**Calculated volume per atom and density for crystals with the fluorite structure**

For 14 crystals with the fluorite structure, the volume per atom and density were calculated with PET-MAD-S 1.6 using UPET, and the results are collected in the table. The mean atomic mass in the table was not a result of the calculations but followed from the formula of each crystal.

```
crystal	volume per atom (Å³)	mean atomic mass (u)	density (g/cm³)
PO2	8.699	21	4.007
CoSi2	12.471	38	5.109
SnH2	12.688	40	5.267
CaF2	13.501	26	3.201
HgF2	14.238	80	9.275
SrF2	16.216	42	4.288
SnF2	16.331	52	5.311
SrH2	16.495	30	3.008
MoSi2	16.741	51	5.029
NbAl2	19.865	49	4.092
ZrS2	20.286	52	4.239
IrSn2	21.569	143	11.025
ZrBr2	24.977	84	5.563
AuSn2	25.536	145	9.416
```

The largest volume per atom in the table was found for AuSn2 (25.536 Å³), the smallest volume per atom for PO2 (8.699 Å³). On the whole, the volume per atom was larger where the mean atomic mass was higher, although the tendency was not strict. The tendency did not hold for HgF2 and NbAl2. Although the mean atomic mass of HgF2 was higher (80 u, compared with 49 u), its volume per atom came out smaller (14.238 Å³, compared with 19.865 Å³). The tendency was also broken by CoSi2 and CaF2. At 38 u, the mean atomic mass of CoSi2 was higher than the 26 u of CaF2, but the volume per atom of CoSi2, at 12.471 Å³, was smaller than the 13.501 Å³ found for CaF2.